Computed values for crystals of space group Fmmm that contain boron: formation energy, lattice parameter a and lattice parameter b

The table lists the formation energy, lattice parameter a and lattice parameter b of 13 crystals of space group Fmmm that contain boron. The values were calculated with PBE in VASP 6.6.1. The mean atomic mass depends only on the formula. The calculations do not affect it.

```
crystal        mean atomic mass (u)  formation energy (eV/atom)  a (Å)  b (Å)
Tm2Ni5B4                       61.3                      -0.446   4.93  8.983
Sr3Fe8B6                       45.6                      -0.055   5.25  9.754
Ho3Co2Ru6B6                    75.5                      -0.492   5.33  9.632
La3Ni8B6                       55.9                      -0.344   5.16  9.603
FeMoB                          54.2                      -0.187   4.55  7.486
Tb3Ni8B6                       59.5                      -0.448   5.04  8.646
Y3Ni8B6                        47.1                      -0.462   5.02  8.653
Ba3Co8B6                       55.8                      -0.065   5.36  9.862
Sr5Ni4Rh10B10                  62.4                      -0.437   5.55  9.898
Sr5Mn14B6C4                    45.5                       0.067   5.35  9.495
CoPdB                          58.7                      -0.001   4.63  7.311
Dy3Ni2Os6B6                   106.5                      -0.375   5.45  9.728
Sr5Ni14B10                     47.2                      -0.181   5.26  9.381
```

The table shows a tendency. The larger the lattice parameter b, the larger the lattice parameter a, in most cases. Sr3Fe8B6 goes against this tendency when set beside Sr5Mn14B6C4. Its lattice parameter b is larger (9.754 Å against 9.495 Å). Its lattice parameter a is smaller (5.25 Å against 5.35 Å). The 4 crystals that contain strontium have a mean lattice parameter a of 5.35 Å. The others have a mean of 5.05 Å.